**Crystals that contain potassium: density and volume per atom**

Here we look at 9 crystals that contain potassium. For each of them the table gives the density and volume per atom, calculated with PET-MAD-S 1.6 in UPET 0.3.1.

| crystal | density (g/cm³) | volume per atom (Å³) |
|---|---|---|
| KH (rock salt) | 1.487 | 22.398 |
| K2ClF (Pma2) | 2.056 | 26.786 |
| K2TiCl6 (Fm-3m) | 2.378 | 26.283 |
| K4TaAlCl12 (R-3m) | 2.646 | 27.536 |
| RbKMg2F6 (P4/mmm) | 3.685 | 12.939 |
| KCdCO3F (P-6m2) | 3.924 | 13.934 |
| K2TaNbO6 (Imm2) | 5.748 | 12.943 |
| KRhO2 (R-3m) | 5.771 | 12.517 |
| K2TaNbO6 (Fm-3m) | 5.819 | 12.785 |

The volume per atom and the density tend to move in opposite directions: where the volume per atom is larger, the density is mostly lower. K4TaAlCl12 and KH are one example that goes against this tendency. K4TaAlCl12 has the larger volume per atom (27.536 Å³ against 22.398 Å³), but its density is higher: 2.646 g/cm³ against 1.487 g/cm³. The mean atomic mass of K4TaAlCl12 is 43.87 u, while that of KH is 20.05 u. Because density is mean atomic mass over volume per atom, this larger mass is what makes K4TaAlCl12 the denser of the two, despite its larger volume per atom. On average, the volume per atom is 26.868 Å³ for the 3 crystals that contain chlorine and 14.586 Å³ for the rest.